## Lattice parameter a and formation energy of crystals of space group Pmmm that contain arsenic

This table holds calculated values of the lattice parameter a and formation energy for 6 crystals of space group Pmmm that contain arsenic. The calculations were done in UPET at the PET-MAD-S 1.6 level.

```
crystal      a (Å)  formation energy (eV/atom)
AlIn3AsN3     3.23                        0.10
AlIn3AsP3     3.82                       -0.14
AlIn3As4      3.84                        0.07
AlAuPt10As2   3.93                       -0.33
AlIn3Sb3As    4.13                       -0.04
CsKCa2As2     4.17                       -0.77
```

For the lattice parameter a, the two extremes are CsKCa2As2, at 4.17 Å, and AlIn3AsN3, at 3.23 Å. There is a general tendency for the lattice parameter a to be smaller in crystals whose formation energy is higher. An exception appears with AlIn3As4 and AlIn3AsP3. The lattice parameter a of AlIn3As4 is larger (3.84 Å, against 3.82 Å for AlIn3AsP3), even though AlIn3As4 has the higher formation energy (0.07 eV/atom, against -0.14 eV/atom).